For 8 crystals of space group Pm, I calculated the density of states near the Fermi level and formation energy with PBEsol in GPAW 26.7.0, and the results are in the table below. The average atomic mass column needs no calculation beyond the formula itself.

| crystal | DOS within 0.2 eV of the Fermi level (states/eV per atom) | mean atomic mass (u) | formation energy (eV/atom) |
|---|---|---|---|
| MnFe4Co3 | 0.928 | 57 | 0.041 |
| NaLuAl4 | 0.450 | 51 | 0.025 |
| V3WSi2Ge2 | 0.659 | 67 | −0.223 |
| Ta3NiSi4 | 0.438 | 89 | −0.402 |
| Ti2CoPdSi4 | 0.368 | 47 | −0.533 |
| PdIrSiGe | 0.199 | 100 | −0.575 |
| Pd3Pt2RuSi3 | 0.405 | 99 | −0.619 |
| Pd3Pt2IrSi3 | 0.250 | 110 | −0.640 |

Where the density of states near the Fermi level is higher, the formation energy tends to be higher too. V3WSi2Ge2 and NaLuAl4 go the other way. The density of states near the Fermi level is 0.659 states/eV per atom for V3WSi2Ge2 and 0.450 states/eV per atom for NaLuAl4, so higher for V3WSi2Ge2, but the formation energy of V3WSi2Ge2 is lower, −0.223 eV/atom against 0.025 eV/atom. Of all the crystals here, MnFe4Co3 has the highest formation energy (0.041 eV/atom) and Pd3Pt2IrSi3 the lowest (−0.640 eV/atom).